Calculated elastic constant C13, elastic constant C33, formation energy and elastic constant C44 of crystals of two elements

Calculations with PET-OMAD-S in UPET 0.3.1 gave the elastic constant C13, elastic constant C33, formation energy and elastic constant C44 shown here. The table contains 11 crystals of two elements.

```
crystal  structure  C13 (GPa)  C33 (GPa)  formation energy (eV/atom)  C44 (GPa)
NbB2        P6/mmm      175.4     344.62                       -0.78        220
Ta3Pt4      I4/mmm      164.0     403.65                       -0.68        120
Cu2Ir        P-3m1      120.0     334.42                        0.07         69
Si2C         P-3m1      165.1     270.27                        1.02         60
Ga3Pt2       P-3m1      111.8     233.22                       -0.60         44
Al4Ag3      I4/mmm       76.5     135.52                       -0.03         36
AlP       wurtzite       44.2     161.51                       -0.56         33
BaAl4       I4/mmm       33.5      94.47                       -0.22         23
CuI       wurtzite       34.2      83.31                       -0.25         13
SiPb9          R3m       22.2      51.66                        0.32          9
KN3         P4/mmm       11.7      87.15                       -0.24          0
```

- Among these crystals, the elastic constant C33 is highest for Ta3Pt4 (403.65 GPa). It is lowest for SiPb9 (51.66 GPa).
- The elastic constant C44 and the elastic constant C33 tend to rise together. Where the elastic constant C44 is higher, the elastic constant C33 is mostly higher too.
- NbB2 and Ta3Pt4 go against this tendency. NbB2 has the higher elastic constant C44 of the two (220 GPa against 120 GPa). Yet its elastic constant C33 is lower (344.62 GPa against 403.65 GPa).